Films with (001) faces that contain cobalt: net spin moment per atom and work function

Below are r2SCAN values of net spin moment per atom and work function for 9 films with (001) faces that contain cobalt, obtained with the unnamed plane-wave code. The calculations use structures previously relaxed with PBEsol.

| crystal | crystal structure | film | net moment per atom (μB) | work function (eV) |
|---|---|---|---|---|
| FeCo(001) | Imma | 7.9 Å | 2.3 | 4.90 |
| MnFeCo4(001) | – | 8 Å, Mn at the surface | 2.2 | 4.85 |
| FeCo2(001) | Cmcm | 10.2 Å | 2.1 | 5.02 |
| Co(001) | fcc | 8.7 Å | 1.9 | 4.41 |
| Co2Cu(001) | P2/m | 18.2 Å | 1.2 | 4.94 |
| CoNiRh2(001) | – | 8 Å, Ni at the surface | 1.1 | 4.68 |
| TiAlCo(001) | – | 8 Å, Ti at the surface | 0.7 | 3.90 |
| CoCu3(001) | Cmcm | 7.0 Å | 0.5 | 4.53 |
| AlGaCo(001) | – | 8 Å, Ga at the surface | 0.4 | 4.26 |

Where the work function is larger, the net spin moment per atom is usually larger too. FeCo2(001) and FeCo(001) run against this trend. The work function of FeCo2(001) is larger (5.02 eV against 4.90 eV), but its net spin moment per atom is smaller (2.1 μB against 2.3 μB). The work function ranges from 3.90 eV for TiAlCo(001) to 5.02 eV for FeCo2(001).